# Computed Fermi velocity and density of crystals of three elements

For 9 crystals of three elements, PBE+D3 calculations in CP2K yield the Fermi velocity and density shown in the table.

```
crystal	structure	mean Fermi velocity (×10⁵ m/s)	density (g/cm³)
LiGaAg2	Heusler	12.347	7.880
LiAlAg2	Heusler	12.451	6.829
In2SbN	R3m	4.800	6.179
Cu2IN	C2	3.231	5.535
Cu2BrN	C2	2.069	5.213
ZnAlC	half-Heusler	7.139	4.747
LiAlTe2	Amm2	6.132	4.575
AlGaC	half-Heusler	9.810	4.330
CuPS2	Amm2	5.052	4.191
```

In this set the Fermi velocity does not follow the density in any clear way. The mean Fermi velocity is 3.367 ×10⁵ m/s over the 3 crystals that contain nitrogen and 8.822 ×10⁵ m/s over the others.